For 9 films with (11-20) faces, the minimum direct gap, electron affinity and ionisation energy were calculated with RPBE in SIESTA, and the results are collected in the following table. The crystal structures had been relaxed beforehand with PBEsol.

| crystal | crystal structure | film | minimum direct gap (eV) | electron affinity (eV) | ionisation energy (eV) |
|---|---|---|---|---|---|
| LaMg2TaO6(11-20) | R-3 | 8.4 Å | 3.6 | 1.7 | 5.208 |
| GaInAs2(11-20) | R3m | 4.2 Å | 2.0 | 3.2 | 4.964 |
| MgCd3Se3S(11-20) | R3m | 4.2 Å | 2.6 | 3.3 | 5.880 |
| Si3Sn(11-20) | R3m | 8.1 Å, H-capped | 1.3 | 3.3 | 4.585 |
| AlIn2AsP2(11-20) | P3m1 | 4.1 Å | 2.1 | 3.4 | 5.340 |
| ZnSiN2(11-20) | R-3m | 7.1 Å | 0.4 | 3.7 | 4.142 |
| ZnHgSeS(11-20) | P3m1 | 6.1 Å | 2.0 | 3.8 | 5.765 |
| MgGeN2(11-20) | P3m1 | 4.8 Å | 0.9 | 4.0 | 4.864 |
| Al5AsP2N2(11-20) | R3m | 5.4 Å | 0.6 | 4.4 | 4.936 |

The minimum direct gap ranges from 0.4 eV for ZnSiN2(11-20) to 3.6 eV for LaMg2TaO6(11-20). The ionisation energy and the minimum direct gap are broadly related in the same sense, a higher ionisation energy usually going with a larger minimum direct gap. An exception is provided by ZnHgSeS(11-20) and LaMg2TaO6(11-20). The ionisation energy is higher for ZnHgSeS(11-20), at 5.765 eV compared with 5.208 eV, yet the minimum direct gap of ZnHgSeS(11-20) is smaller, at 2.0 eV compared with 3.6 eV. Al5AsP2N2(11-20) and Si3Sn(11-20) constitute a further case in which the tendency is not obeyed. Despite the higher ionisation energy of Al5AsP2N2(11-20) (4.936 eV, as against 4.585 eV), the minimum direct gap calculated for Al5AsP2N2(11-20), 0.6 eV, is smaller than the 1.3 eV of Si3Sn(11-20). Of the crystals listed, 3 contain nitrogen. Their mean minimum direct gap is 0.6 eV, against 2.3 eV for the others.